Table: band gaps of crystals of space group P1

For 20 crystals of space group P1, we calculated the band gaps with GLLB-SC, using GPAW. The results are collected in the following table. Before these calculations, all structures were relaxed with PBE. The mean atomic mass in the table is not a calculated result. It follows directly from the formula.

| crystal | band gap (eV) | mean atomic mass (u) |
|---|---|---|
| GeSnSb4Te8 | 0.37 | 121.37 |
| GeSnSb4Se8 | 0.34 | 93.58 |
| Zr3HfS8 | 1.74 | 59.05 |
| SiGeTeS3 | 2.59 | 54.08 |
| Sc2AlIn3N6 | 2.97 | 45.45 |
| MgSi2Ge2Sn3N8 | 1.98 | 43.37 |
| Al3Ga3AsP5 | 2.50 | 43.33 |
| TaNbAl2N4O2 | 4.86 | 41.58 |
| Al3GaIn2P2N4 | 2.43 | 41.52 |
| ZrHfTi2O8 | 5.12 | 41.12 |
| Zn4Si2GeSnN8 | 3.22 | 38.82 |
| YInSiGeO7 | 5.86 | 37.86 |
| MgSiGeSnN4 | 2.93 | 37.47 |
| YScNb2O8 | 5.10 | 37.31 |
| ZrZn4Si2GeN8 | 3.82 | 37.10 |
| HfTiSi2O8 | 6.86 | 34.21 |
| Mg4SiGe2SnN8 | 4.28 | 31.33 |
| Si2GeSnO8 | 5.96 | 31.29 |
| Mg4Si2GeSnN8 | 4.64 | 28.55 |
| TiSi2GeN4O2 | 4.49 | 26.47 |

On the whole, a larger band gap tends to come with a lower mean atomic mass. This does not hold for TaNbAl2N4O2 and MgSiGeSnN4. The band gap of TaNbAl2N4O2 is larger (4.86 eV against 2.93 eV), but its mean atomic mass of 41.58 u is higher than the 37.47 u of MgSiGeSnN4. A further case that runs against the tendency: ZrHfTi2O8 has a larger band gap than ZrZn4Si2GeN8 (5.12 eV and 3.82 eV), and still its mean atomic mass is higher, at 41.12 u compared with 37.10 u for ZrZn4Si2GeN8.

Bear in mind that some of these crystals exist only on paper, and calculations like these don't show which ones can be made.